Calculated formation energy, maximum zone-centre phonon frequency without LO shift and minimum optical phonon frequency of crystals that contain aluminium

Below are calculated values for 8 crystals that contain aluminium. The table gives the formation energy, maximum zone-centre phonon frequency without LO shift and minimum optical phonon frequency, computed with PBEsol in GPAW.

```
crystal  structure  formation energy (eV/atom)  max. phonon at Γ, no LO shift (cm⁻¹)  min. optical phonon at Γ (cm⁻¹)
NbAlO4       P-4m2                       -2.72                                   719                             29.3
NaAlTe2      I-42d                       -0.62                                   332                             33.7
Al6Ag          R-3                       -0.01                                   294                            100.3
Al2Ru         Fddd                       -0.68                                   470                            131.7
NbAlCo2     P4/mmm                       -0.38                                   351                            166.9
Al2Ni    CdI2 type                       -0.31                                   362                            171.3
AlGaCo2     P4/mmm                       -0.46                                   371                            194.5
ScAlO3         R3c                       -3.31                                   698                            238.2
```

Crystals with a higher formation energy mostly have a lower maximum zone-centre phonon frequency without LO shift. Compare Al2Ni with NaAlTe2. The formation energy is -0.31 eV/atom for Al2Ni and -0.62 eV/atom for NaAlTe2. The maximum zone-centre phonon frequency without LO shift is 362 cm⁻¹ for Al2Ni and 332 cm⁻¹ for NaAlTe2, so it is higher for the crystal with the higher formation energy. The maximum zone-centre phonon frequency without LO shift is highest for NbAlO4 (719 cm⁻¹) and lowest for Al6Ag (294 cm⁻¹).